This memo covers 10 films with (10-10) faces. Their work function and density of states near the Fermi level come from r2SCAN calculations run in GPAW 26.7.0 and are given in the table that follows. Structural relaxation was done separately, with PBEsol, ahead of the calculations reported here.

| crystal | crystal structure | film | work function (eV) | DOS within 0.2 eV of the Fermi level (states/eV per atom) |
|---|---|---|---|---|
| Au3TeS2(10-10) | – | 10 Å, Te at the surface | 5.2 | 0.85 |
| SrCaMg4(10-10) | P6_3mc | 11.0 Å | 3.0 | 0.81 |
| CoSn(10-10) | P6/mmm | 12.1 Å | 4.3 | 0.62 |
| ZrRuAs(10-10) | P-62m | 17.0 Å | 3.7 | 0.61 |
| CuSn(10-10) | – | 7 Å, Sn at the surface | 4.3 | 0.50 |
| Pd3Te4S2(10-10) | – | 10 Å, S at the surface | 5.6 | 0.37 |
| LiTiS2(10-10) | P-3m1 | 11.7 Å | 4.6 | 0.35 |
| TiNbC2(10-10) | R-3m | 3.6 Å | 3.5 | 0.35 |
| Ta2NbC3(10-10) | P-3m1 | 5.4 Å | 4.3 | 0.31 |
| Ge3Sn3H2(10-10) | – | 11 Å, H-capped, H at the surface | 4.3 | 0.05 |

There is no clear connection here between work function and density of states near the Fermi level. The highest density of states near the Fermi level in the table belongs to Au3TeS2(10-10), and the lowest density of states near the Fermi level belongs to Ge3Sn3H2(10-10).